**Calculated density, lattice parameter b, minimum direct gap and lattice parameter a for crystals of space group Pma2 that contain oxygen**

Below are calculated density, lattice parameter b, minimum direct gap and lattice parameter a for 6 crystals of space group Pma2 that contain oxygen. Method: PBEsol, program: VASP.

```json
[
  {"crystal": "LiAgH2O2", "density (g/cm³)": 4.470, "b (Å)": 6.6866, "minimum direct gap (eV)": 1.9, "a (Å)": 5.6898},
  {"crystal": "BaPbO2", "density (g/cm³)": 8.001, "b (Å)": 5.5691, "minimum direct gap (eV)": 1.7, "a (Å)": 5.1707},
  {"crystal": "NaAgH2O2", "density (g/cm³)": 4.487, "b (Å)": 6.6631, "minimum direct gap (eV)": 1.4, "a (Å)": 6.2387},
  {"crystal": "KAgH2O2", "density (g/cm³)": 4.205, "b (Å)": 6.6163, "minimum direct gap (eV)": 1.3, "a (Å)": 6.9905},
  {"crystal": "SrPbO2", "density (g/cm³)": 7.807, "b (Å)": 5.3268, "minimum direct gap (eV)": 1.1, "a (Å)": 5.0619},
  {"crystal": "CuBiO2", "density (g/cm³)": 7.760, "b (Å)": 6.4456, "minimum direct gap (eV)": 1.1, "a (Å)": 4.7461}
]
```

The lattice parameter a runs from 4.7461 Å for CuBiO2 up to 6.9905 Å for KAgH2O2. There is a rough inverse trend. A higher density usually comes with a smaller lattice parameter a. This does not hold for BaPbO2 and CuBiO2, though: the density of BaPbO2 is higher (8.001 g/cm³ compared with 7.760 g/cm³), yet its lattice parameter a is larger than that of CuBiO2 (5.1707 Å compared with 4.7461 Å). Averaged over the 3 crystals that contain hydrogen, the lattice parameter a is 6.3063 Å. For the rest it is 4.9929 Å. Keep in mind that some of these crystals exist only on paper. Calculations of this kind don't show which ones can be made.